Crystals of space group P-3m1: mean nearest-neighbour distance, density and maximum atomic spin moment

The table lists the mean nearest-neighbour distance, density and maximum atomic spin moment of 18 crystals of space group P-3m1. All values were calculated with PBE in GPAW 26.7.0.

```
crystal      mean nearest-neighbour distance (Å)  density (g/cm³)  max. spin moment of an atom (μB)
MnCo2RuPb2                                 2.670           11.952                              3.33
TaMnP2                                     2.400            8.543                              2.08
Fe5Co                                      2.475            8.459                              2.19
MnCrAs2                                    2.524            6.635                              2.76
Sr2MnSnO6                                  2.085            5.069                              2.73
Al6Co3AgPt2                                2.578            8.551                              0.98
LaTiO3                                     2.182            5.812                              0.80
SrTi2Si2                                   2.719            3.309                              0.59
Mn3CoTe4                                   2.749            7.160                              3.62
MnCo2RuSi2                                 2.420            7.728                              2.95
Cr5NiTe6                                   2.793            6.826                              3.36
FeCo5                                      2.490            8.719                              2.48
Ba2MnCrO6                                  2.119            5.719                              2.24
TiSn                                       2.769            5.697                              0.68
CoPd                                       2.533           10.263                              1.91
CrAuS2                                     2.522            7.452                              2.75
CoRh                                       2.522           10.508                              1.82
CrFeS2                                     2.441            4.831                              2.87
```

The maximum atomic spin moment does not follow the density in any clear way. The mean maximum atomic spin moment is 0.69 μB among the 3 crystals that contain titanium and 2.54 μB among the others.